## Substitution energy and maximum gap near the Fermi level for a set of point defects in crystals that contain titanium

For 8 point defects in crystals that contain titanium, substitution energy and maximum gap near the Fermi level were calculated with HSE06 using the unnamed code. The results are given below.

\begin{tabular}{lrrrr}
\hline
crystal & crystal structure & defect & substitution energy (eV) & max. gap near the Fermi level (eV) \\
\hline
TiAl2O5 & Cmcm & S-doped, cell of 48 atoms & 4.7 & 3.86 \\
BaTiO3 & R3m & Lu-doped, cell of 45 atoms & 0.3 & 3.55 \\
Ti4Bi2O11 & C2/m & S-doped, cell of 34 atoms & 4.1 & 3.51 \\
SrTiO3 & I4/mcm & F-doped, cell of 40 atoms & -0.2 & 3.19 \\
Sr2TiO4 & I4/mmm & W-doped, cell of 63 atoms & 4.6 & 3.09 \\
PbTiO3 & P4mm & As-doped, cell of 30 atoms & 6.1 & 1.49 \\
TiO2 & rutile & Mo-doped, cell of 48 atoms & 4.2 & 1.47 \\
TiFe4Si3 & P4/mmm & N-doped, cell of 32 atoms & 3.8 & 0.65 \\
\hline
\end{tabular}

As-doped PbTiO3 has the highest substitution energy, at 6.1 eV. F-doped SrTiO3 has the lowest, at -0.2 eV. In this table, substitution energy and maximum gap near the Fermi level appear unrelated. Each defect is neutral, and the reference for its energy is the pure elements with which atoms are exchanged.